Calculated mean nearest-neighbour distance and effective hole mass for crystals that contain titanium

Listed here are 8 crystals that contain titanium with their mean nearest-neighbour distance and effective hole mass, as calculated with PBE in the unnamed code.

| crystal | structure | mean nearest-neighbour distance (Å) | hole mass (mₑ) |
|---|---|---|---|
| TiSi2CO8 | C2 | 1.55 | 2.90 |
| ZrHfTi2O8 | Pmmm | 2.02 | 2.45 |
| Mg4Ti2SiGeO12 | R3 | 1.90 | 1.64 |
| Ti3Se2O4 | C2 | 1.94 | 1.57 |
| Sr3Ti2O7 | I4/mmm | 2.12 | 1.44 |
| TiSnPb2O6 | Pmm2 | 2.06 | 0.62 |
| ZrTi2Pb3O9 | P-3m1 | 2.11 | 0.52 |
| ZrTiPb2O6 | Fm-3m | 2.17 | 0.49 |

Of the crystals listed, ZrTiPb2O6 has the largest mean nearest-neighbour distance, 2.17 Å, and TiSi2CO8 the smallest, 1.55 Å. I see a general tendency for the mean nearest-neighbour distance to be smaller in crystals whose effective hole mass is larger. The mean nearest-neighbour distance of ZrHfTi2O8 is larger than that of Mg4Ti2SiGeO12 (2.02 Å against 1.90 Å), even though ZrHfTi2O8 has the larger effective hole mass (2.45 mₑ against 1.64 mₑ).